Crystals of four elements: minimum direct gaps

10 crystals of four elements with their minimum direct gaps, calculated with SCAN in GPAW 26.7.0. The structures used had been relaxed with rev-vdW-DF2. Mean atomic mass: from the formula, not from the calculations.

| crystal | minimum direct gap (eV) | mean atomic mass (u) |
|---|---|---|
| CuSn2SbCl8 (P4mm) | 0.4 | 59 |
| Al2B2PN3 (Pmm2) | 2.3 | 19 |
| GaAsP2S6 (P2_1) | 1.1 | 40 |
| GeBiSb3Te7 (P3m1) | 0.2 | 128 |
| WMoTeS3 (P3m1) | 1.1 | 84 |
| CuSn2SbF8 (P4mm) | 1.9 | 48 |
| SnPb3TeSe3 (Pm) | 0.2 | 138 |
| Ge4TeSeS2 (Cm) | 1.0 | 70 |
| GaAsP2Te6 (P2_1) | 0.4 | 97 |
| WMoTe2S2 (P3m1) | 1.4 | 100 |

Mean atomic mass tends to fall as minimum direct gap rises in this table. WMoTe2S2 and CuSn2SbCl8 go against this. WMoTe2S2 has the larger minimum direct gap (1.4 eV against 0.4 eV) but a higher mean atomic mass (100 u against 59 u). For the 6 crystals that contain tellurium, the mean minimum direct gap is 0.7 eV, compared with 1.4 eV for the rest.